For 6 crystals that contain silver we compute the refractive index at 193 nm and density with r2SCAN, using VASP, and collect the results in the table below. The formula of each crystal fixes its mean atomic mass, so this column is not a computed result.

```
crystal     structure  refractive index at 193 nm  density (g/cm³)  mean atomic mass (u)
Mg2InAgS4       I-42m                         2.6            3.524                 49.94
AlGa2Ag3S6       P31m                         2.4            5.059                 56.87
AgNbO3           P4mm                         1.8            6.586                 49.75
AgAuBi8          C222                         0.8           10.861                197.67
In8AgAu          C222                         0.5            8.101                122.34
Ga2InAgS4        I4/m                         2.0            4.580                 61.30
```

Crystals with a higher density mostly have a lower refractive index at 193 nm. Compare AlGa2Ag3S6 with Ga2InAgS4. The density of AlGa2Ag3S6 is higher (5.059 g/cm³ against 4.580 g/cm³), while its refractive index at 193 nm is higher (2.4 against 2.0). For the 3 crystals that contain sulfur, the density averages 4.388 g/cm³. The remaining crystals average 8.516 g/cm³.